# Crystals that contain silver, density and mean nearest-neighbour distance

Calculated values of the density and mean nearest-neighbour distance follow for 9 crystals that contain silver. The method is SevenNet-l3i5, and the program is SevenNet. The mean atomic mass requires no calculation beyond the formula.

\begin{tabular}{lrrr}
\hline
crystal & mean atomic mass (u) & density (g/cm³) & mean nearest-neighbour distance (Å) \\
\hline
AgBi2 (P6/mmm) & 175 & 10.00 & 3.227 \\
TaAg3 (Cu3Au type) & 126 & 11.72 & 2.934 \\
Ag2SnPbSe4 (I-4) & 107 & 5.66 & 2.674 \\
Cu4Ag3Pt (R3m) & 97 & 10.88 & 2.627 \\
Ga2CuAgTe2Se2 (C2) & 91 & 5.57 & 2.536 \\
KIn2AgSe4 (I-4) & 87 & 4.41 & 2.714 \\
GaCd2AgS4 (Pmn2\_1) & 66 & 4.55 & 2.406 \\
KAg2AsO4 (I-42m) & 49 & 5.04 & 2.053 \\
Rb2CrAgF6 (Fm-3m) & 44 & 4.31 & 2.242 \\
\hline
\end{tabular}

The mean atomic mass and the mean nearest-neighbour distance tend to rise together. Cu4Ag3Pt and KIn2AgSe4 run against this tendency. Cu4Ag3Pt has the higher mean atomic mass, 97 u against 87 u, but its mean nearest-neighbour distance, 2.627 Å, is smaller than the 2.714 Å of KIn2AgSe4. The largest mean nearest-neighbour distance belongs to AgBi2 (3.227 Å), the smallest mean nearest-neighbour distance to KAg2AsO4 (2.053 Å).